# Elastic constant C11 and elastic constant C12 of crystals that contain nickel: calculated values

The table lists the elastic constant C11 and elastic constant C12 of 10 crystals that contain nickel, as calculated at the PET-OMat-S level with UPET. It should be kept in mind that the synthesis of all these crystals is not demonstrated by such calculations, and some are known only on paper.

| crystal | structure | C11 (GPa) | C12 (GPa) |
|---|---|---|---|
| Al4Ni3Cu | P4/mmm | 270 | 46.4 |
| Mn2NiAuSb2 | R3m | 125 | 69.1 |
| NiAg | P-3m1 | 187 | 115.0 |
| VNiSi | half-Heusler | 238 | 118.1 |
| Ni2Cu3Ag3 | P-6m2 | 157 | 131.6 |
| Nb3ZnNi | I4mm | 200 | 133.8 |
| Ni2AgGe | Heusler | 142 | 144.6 |
| In2CoNiCu2 | P-6m2 | 155 | 152.2 |
| NiPd3PtSi5 | P4mm | 179 | 163.9 |
| CoNi2PtSi2 | P3m1 | 322 | 217.0 |

No clear relation between the elastic constant C12 and the elastic constant C11 is apparent in this table. Averaged over the 3 crystals that contain silicon, the elastic constant C11 is 246 GPa. For the remaining crystals, the average is 177 GPa.